Crystals of space group C2/m that contain phosphorus compared by volume per atom, Young's modulus and density

For 6 crystals of space group C2/m that contain phosphorus, the volume per atom, Young's modulus and density listed here come from calculations with rVV10, carried out in the unnamed plane-wave code.

```
crystal,volume per atom (Å³),Young's modulus (GPa),density (g/cm³)
AsPTe3,28.46,56.09,5.7
P2Te3,27.17,59.38,5.4
Ge3As2P,23.74,61.01,4.6
SiP,20.94,62.57,2.3
GeP,22.04,66.58,3.9
B2PN,12.73,142.94,2.2
```

- The Young's modulus spans a range from 56.09 GPa for AsPTe3 up to 142.94 GPa for B2PN.
- The Young's modulus and the density tend to pull in opposite directions: where the Young's modulus is higher, the density is usually lower.
- The trend does not always hold. GeP has a higher Young's modulus than SiP (66.58 GPa against 62.57 GPa), yet its density is higher: 3.9 g/cm³ compared with 2.3 g/cm³.